Crystals that contain antimony: band gap on the k-point mesh and maximum atomic spin moment

We look at 8 crystals that contain antimony. Their band gap on the k-point mesh and maximum atomic spin moment were calculated with r2SCAN. The code was VASP. Geometry: relaxed with PBE+U before the calculations shown here. Zero stands for any gap under 0.1 eV.

| crystal | structure | gap on the k-point mesh (eV) | max. spin moment of an atom (μB) |
|---|---|---|---|
| Ni3Sb2O7 | Cmc2_1 | 0.00 | 1.65 |
| V2SbO5 | I4_1/amd | 0.00 | 1.95 |
| K2Mn2Sb2O7 | P-3m1 | 0.00 | 3.75 |
| CrAgSbO4 | Imma | 0.14 | 3.63 |
| Na3Fe2SbO6 | C2/m | 0.53 | 3.64 |
| Y3Mn2Sb3O14 | R-3m | 0.77 | 4.57 |
| Cs2V2Sb2O7 | P-3m1 | 1.31 | 1.74 |
| Cr2BiSbO6 | R3 | 1.37 | 2.88 |

Knowing the maximum atomic spin moment of a crystal here does not help to guess its band gap on the k-point mesh.